**Computed substitution energy, distance to the site's neighbours and change in volume per atom across point defects in crystals that contain molybdenum**

We report the substitution energy, distance to the site's neighbours and change in volume per atom of 9 point defects in crystals that contain molybdenum, calculated at the PBE+D3(BJ) level with VASP 6.6.1.

```
crystal	crystal structure	defect	substitution energy (eV)	mean distance to neighbours (Å)	change in volume (%)
MoTeS	P3m1	Sb-doped, cell of 36 atoms	1.0	2.80	-0.254
WMoS4	P-3m1	Bi-doped, cell of 48 atoms	6.6	2.61	2.319
MoSeS	P-6m2	P-doped, cell of 36 atoms	1.2	2.41	-1.130
TaMoSe2S2	P3m1	As-doped, −1.5% biaxial strain in the (0001) plane, cell of 24 atoms	1.9	2.54	-0.953
WMo3Se8	Pmm2	Fe-doped, cell of 24 atoms	2.3	2.46	-0.263
ZrMoTeS3	P3m1	Ta-doped, cell of 24 atoms	1.0	2.44	-1.487
W2Mo2SeS7	P3m1	Br-doped, cell of 48 atoms	1.1	2.62	0.018
Mo4TeSe5S2	P3m1	N-doped, cell of 36 atoms	2.0	2.01	-0.911
ZrMoS4	P-6m2	Ti-doped, cell of 24 atoms	0.2	2.43	-1.998
```

- Among all entries, Sb-doped MoTeS has the largest distance to the site's neighbours at 2.80 Å, while N-doped Mo4TeSe5S2 has the smallest at 2.01 Å.
- In general, distance to the site's neighbours and change in volume per atom rise together in this set.
- For Ta-doped ZrMoTeS3 and N-doped Mo4TeSe5S2, the trend is reversed: 2.44 Å against 2.01 Å in distance to the site's neighbours, but −1.487 % against −0.911 % in change in volume per atom, so the change in volume per atom of Ta-doped ZrMoTeS3 is smaller.
- Nearly the same distance to the site's neighbours (2.61 Å, 2.62 Å) does not imply similar change in volume per atom, as Bi-doped WMoS4 (2.319 %) and Br-doped W2Mo2SeS7 (0.018 %) show.

Defect energies are for neutral defects, with atoms exchanged with the pure elements.